## Calculated band gaps of crystals that contain scandium

This table gives the band gaps for 18 crystals that contain scandium. The values come from calculations with rev-vdW-DF2, done in CP2K 2026.2. All structures had first been relaxed with PBEsol. The mean atomic mass follows directly from the formula. No calculation is needed for it.

```json
[
  {"crystal": "ScTaB2 (Pmn2_1)", "mean atomic mass (u)": 61.9, "band gap (eV)": 0.00},
  {"crystal": "ScAlInN3 (P4mm)", "mean atomic mass (u)": 38.1, "band gap (eV)": 0.00},
  {"crystal": "BaScGa8 (C2/m)", "mean atomic mass (u)": 74.0, "band gap (eV)": 0.00},
  {"crystal": "YSc2B2N5 (Immm)", "mean atomic mass (u)": 27.0, "band gap (eV)": 0.00},
  {"crystal": "Y2Sc2BN5 (R3m)", "mean atomic mass (u)": 34.9, "band gap (eV)": 0.00},
  {"crystal": "Sc2CuSn (F-43m)", "mean atomic mass (u)": 68.0, "band gap (eV)": 0.00},
  {"crystal": "ScAl (Fd-3m)", "mean atomic mass (u)": 36.0, "band gap (eV)": 0.00},
  {"crystal": "Y2ScAlN4 (Cmmm)", "mean atomic mass (u)": 38.2, "band gap (eV)": 0.37},
  {"crystal": "Y2Sc2InN5 (R3m)", "mean atomic mass (u)": 45.3, "band gap (eV)": 0.58},
  {"crystal": "YScPt2Sb2 (P-4m2)", "mean atomic mass (u)": 127.9, "band gap (eV)": 0.65},
  {"crystal": "ScCuSe2 (I-42d)", "mean atomic mass (u)": 66.6, "band gap (eV)": 1.05},
  {"crystal": "ScInN2 (C2/m)", "mean atomic mass (u)": 46.9, "band gap (eV)": 1.16},
  {"crystal": "ScNbO4 (P-4m2)", "mean atomic mass (u)": 33.6, "band gap (eV)": 1.80},
  {"crystal": "CaScTlN2 (R3m)", "mean atomic mass (u)": 63.5, "band gap (eV)": 1.84},
  {"crystal": "ScAuO2 (P6_3/mmc)", "mean atomic mass (u)": 68.5, "band gap (eV)": 1.85},
  {"crystal": "ScAl2InN4 (Cmmm)", "mean atomic mass (u)": 33.7, "band gap (eV)": 1.88},
  {"crystal": "CuScO2 (P6_3/mmc)", "mean atomic mass (u)": 35.1, "band gap (eV)": 2.22},
  {"crystal": "ScAlBN3 (P3m1)", "mean atomic mass (u)": 20.8, "band gap (eV)": 2.68}
]
```

In this table, the band gap and the mean atomic mass show no clear relation. Among the crystals, 3 contain oxygen. Their mean band gap is 1.96 eV, against 0.68 eV for the rest.